### Calculated bulk modulus, Young's modulus, mean nearest-neighbour distance and minimum optical phonon frequency for crystals of three elements

The following table covers 19 crystals of three elements. It shows their calculated bulk modulus, Young's modulus, mean nearest-neighbour distance and minimum optical phonon frequency, obtained with PET-OMat-S in UPET 0.3.1.

| crystal | structure | bulk modulus (GPa) | Young's modulus (GPa) | mean nearest-neighbour distance (Å) | min. optical phonon at Γ (cm⁻¹) |
|---|---|---|---|---|---|
| MoP2O8 | Pnnm | 91.5 | 97 | 1.572 | 62 |
| HfV3O8 | Immm | 217.4 | 272 | 1.945 | 76 |
| HfV3O8 | Pmmm | 220.4 | 272 | 1.956 | 35 |
| MnCoB2 | Pmn2_1 | 274.8 | 378 | 1.975 | 201 |
| ZrNiH2 | Cmmm | 142.7 | 138 | 1.984 | -550 |
| TaV2N3 | P-6m2 | 338.2 | 571 | 2.112 | 165 |
| SmAgO3 | cubic perovskite | 151.9 | 112 | 2.195 | -173 |
| CoCuGe2 | Pmn2_1 | 121.0 | 107 | 2.380 | 89 |
| MnFe4Co3 | Pm | 158.5 | 216 | 2.449 | 159 |
| VMn5Co4 | P4/mmm | 171.3 | 215 | 2.478 | 76 |
| Ni2Ir4Ge3 | Amm2 | 213.6 | 115 | 2.509 | 45 |
| ZnHg2Se3 | C2 | 13.9 | 21 | 2.515 | 29 |
| CoCuSb4 | Fdd2 | 79.7 | 76 | 2.552 | 57 |
| Al2CuRu | Amm2 | 152.1 | 199 | 2.565 | 96 |
| NbCoSi2 | Pmmm | 175.2 | 136 | 2.579 | -111 |
| Fe11NiPt4 | Pmmm | 137.7 | 135 | 2.613 | 49 |
| Zn5Te4Se | R3m | 44.7 | 54 | 2.617 | 28 |
| NiCu2Ag | I4/mmm | 140.0 | 114 | 2.620 | 138 |
| YPtSn | half-Heusler | 83.8 | 42 | 2.883 | 87 |

The highest Young's modulus in this set belongs to TaV2N3, and the lowest Young's modulus belongs to ZnHg2Se3. Their values are 571 GPa and 21 GPa. Most crystals with a higher bulk modulus also have a higher Young's modulus. This is a tendency, not a strict rule. The tendency does not hold everywhere. Take Ni2Ir4Ge3 and Al2CuRu. The bulk modulus of Ni2Ir4Ge3 is 213.6 GPa and that of Al2CuRu is 152.1 GPa, so Ni2Ir4Ge3 has the higher bulk modulus. Even so, the Young's modulus of Ni2Ir4Ge3 is lower than that of Al2CuRu, 115 GPa compared with 199 GPa. Read the negative entries with care. Each one marks an imaginary frequency, so the structure, as given, is not stable.